# Data on Young's modulus and maximum zone-centre phonon frequency without LO shift for crystals that contain gallium

Using MACE at the MACE-MPA-0 level, we calculated the Young's modulus and maximum zone-centre phonon frequency without LO shift of 10 crystals that contain gallium. The table summarizes the results.

| crystal | structure | Young's modulus (GPa) | max. phonon at Γ, no LO shift (cm⁻¹) |
|---|---|---|---|
| Ga2Ni3Ag3 | Pmmm | 103.54 | 208 |
| Ga2In3SbAs4 | Imm2 | 58.84 | 223 |
| SrAlGaTe4 | I222 | 37.59 | 292 |
| La2AlGa3Ni2 | Cmmm | 103.61 | 300 |
| AlGa5As5P | P3m1 | 89.79 | 340 |
| Ga5InP6 | Cm | 103.72 | 360 |
| AlGa4BSb6 | Cm | 67.28 | 436 |
| ScAlGaN3 | P3m1 | 290.86 | 668 |
| Al3Ga3PN5 | Cm | 196.02 | 708 |
| ScAl3Ga2N6 | Cm | 231.58 | 716 |

In most cases, the maximum zone-centre phonon frequency without LO shift is higher where the Young's modulus is higher. La2AlGa3Ni2 departs from this trend: its Young's modulus of 103.61 GPa exceeds the 67.28 GPa of AlGa4BSb6, yet its maximum zone-centre phonon frequency without LO shift of 300 cm⁻¹ is lower than the 436 cm⁻¹ of AlGa4BSb6. For the 3 crystals that contain nitrogen, the Young's modulus averages 239.49 GPa, compared with 80.62 GPa for the rest.